This data set lists the refractive index at 589 nm and effective electron mass of 9 crystals that contain tantalum, all calculated with r2SCAN in VASP.

| crystal | structure | refractive index at 589 nm | electron mass (mₑ) |
|---|---|---|---|
| TaInSn2O6 | Fm-3m | 2.9 | 0.3 |
| Ba2TaAsO6 | Fm-3m | 2.6 | 0.7 |
| Ba2TaBiO6 | C2/m | 2.4 | 0.5 |
| Ba2TaBiO6 | R-3 | 2.4 | 0.5 |
| K2TaNbO6 | R3m | 2.4 | 0.6 |
| Sc2TaNbO8 | P2 | 2.3 | 2.0 |
| TaNbIn2O8 | P2 | 2.2 | 1.2 |
| TaNbAl2O8 | P2 | 2.2 | 2.0 |
| Y2TaNbO8 | P2 | 2.2 | 3.8 |

The effective electron mass and the refractive index at 589 nm tend to run in opposite directions here: a larger effective electron mass usually comes with a lower refractive index at 589 nm. Not every pair follows the trend. Ba2TaAsO6, whose effective electron mass is larger than that of Ba2TaBiO6 (C2/m) (0.7 mₑ versus 0.5 mₑ), has a refractive index at 589 nm of 2.6, which is higher than the 2.4 found for Ba2TaBiO6 (C2/m). The 5 crystals that contain niobium have a mean effective electron mass of 1.9 mₑ, and the others one of 0.5 mₑ. The effective electron mass ranges from 0.3 mₑ for TaInSn2O6 to 3.8 mₑ for Y2TaNbO8.

Not every crystal here is known to be makeable. Calculations like these cannot settle that, and some of the crystals exist only on paper.